## Crystals of space group C2/m, calculated net spin moment per atom and band gap

For 8 crystals of space group C2/m, the table lists net spin moment per atom and band gap as calculated at the PBE level in CP2K. I took the structures from an earlier relaxation at the rev-vdW-DF2 level. The mean atomic mass is not a calculated result but follows directly from the formula.

| crystal | net moment per atom (μB) | mean atomic mass (u) | band gap (eV) |
|---|---|---|---|
| MnPO3 | 1.00 | 26.8 | 1.43 |
| NiPbCl4 | 0.33 | 67.9 | 1.24 |
| NiPO3 | 0.00 | 27.5 | 1.22 |
| Ni2BrCl3 | 0.67 | 50.6 | 0.89 |
| NiPS3 | 0.00 | 37.2 | 0.66 |
| NiPSe3 | 0.00 | 65.3 | 0.31 |
| MnPTe3 | 0.76 | 93.7 | 0.00 |
| MnPSe3 | 0.93 | 64.6 | 0.00 |

Averaged over the 5 crystals that contain nickel, the net spin moment per atom is 0.20 μB. For the rest it is 0.90 μB. Sorting by net spin moment per atom does not bring the mean atomic mass into any clear order.

I expect the band gaps from PBE to be smaller than measured ones, as is usual for this method.